### Crystals of space group F-43m: calculated mean nearest-neighbour distance and elastic constant C12

Here we gather the calculated mean nearest-neighbour distance and elastic constant C12 of 12 crystals of space group F-43m. Every value was obtained with MACE-MPA-0 using MACE.

| crystal | mean nearest-neighbour distance (Å) | C12 (GPa) |
|---|---|---|
| TaAlAgIr | 2.758 | 200.0 |
| InAu4Sb | 2.988 | 83.3 |
| CaGa5 | 2.942 | 32.1 |
| TiNbNi4 | 2.529 | 146.6 |
| InNi2Cu | 2.598 | 139.3 |
| NbCo4Mo | 2.489 | 167.3 |
| TiTaIr4 | 2.713 | 224.2 |
| CsKMnH6 | 1.969 | 20.2 |
| MgZn4O8 | 2.030 | 64.5 |
| FeNi2Rh | 2.520 | 215.0 |
| TiTaRu4 | 2.683 | 229.3 |
| HfSiO4 | 1.683 | 97.0 |

In this table, the elastic constant C12 and the mean nearest-neighbour distance show no clear relation to each other.